Crystals that contain rhodium: maximum zone-centre phonon frequency without LO shift and Poisson's ratio

The table below lists the maximum zone-centre phonon frequency without LO shift and Poisson's ratio of 8 crystals that contain rhodium, calculated with PET-OMat-S in UPET 0.3.1.

| crystal | structure | max. phonon at Γ, no LO shift (cm⁻¹) | Poisson's ratio |
|---|---|---|---|
| Al5Rh4Ru | P4/m | 372.26 | 0.254 |
| Co4NiRh | P3m1 | 264.55 | 0.261 |
| AlRhRuW | P4mm | 330.95 | 0.283 |
| Rh3Ge | Cu3Au type | 220.82 | 0.335 |
| Ni2Rh | CdI2 type | 263.49 | 0.283 |
| MnCoRhGe | F-43m | 244.53 | 0.338 |
| CoRhRu | Imm2 | 226.41 | 0.225 |
| CoRhRu | I4mm | 251.72 | 0.227 |

Al5Rh4Ru has the highest maximum zone-centre phonon frequency without LO shift in the table, at 372.26 cm⁻¹, and Rh3Ge the lowest, at 220.82 cm⁻¹. Knowing the maximum zone-centre phonon frequency without LO shift of a crystal in this table tells you little about its Poisson's ratio. For the 4 crystals that contain cobalt, the mean maximum zone-centre phonon frequency without LO shift is 246.80 cm⁻¹, while the other crystals average 296.88 cm⁻¹.